Listed below are the calculated density and maximum zone-centre phonon frequency without LO shift of 7 crystals of three elements. The calculations were done with PET-OMAD-S in UPET 0.3.1. The column with the mean atomic mass contains no calculated values. These follow from the formula of each crystal.

| crystal | mean atomic mass (u) | density (g/cm³) | max. phonon at Γ, no LO shift (cm⁻¹) |
|---|---|---|---|
| TaNb3P4 (Pmm2) | 72.95 | 7.79 | 382 |
| SiPbP2 (I-42d) | 74.31 | 5.60 | 486 |
| Ta2Nb2C3 (R3m) | 83.39 | 11.38 | 693 |
| Al2CdAg5 (Pmm2) | 88.22 | 8.84 | 241 |
| TaVSe5 (I4mm) | 89.54 | 4.14 | 309 |
| Pb3SbP (Pmm2) | 154.87 | 7.66 | 197 |
| PbBi2Te4 (I-4m2) | 162.22 | 7.68 | 113 |

Looking down the table, one sees that the maximum zone-centre phonon frequency without LO shift mostly runs opposite to the mean atomic mass: crystals with a higher mean atomic mass usually have a lower maximum zone-centre phonon frequency without LO shift. Ta2Nb2C3 is an exception to this trend: its mean atomic mass is higher than that of TaNb3P4 (83.39 u against 72.95 u), yet its maximum zone-centre phonon frequency without LO shift is higher (693 cm⁻¹ against 382 cm⁻¹). The maximum zone-centre phonon frequency without LO shift is highest for Ta2Nb2C3 (693 cm⁻¹) and lowest for PbBi2Te4 (113 cm⁻¹).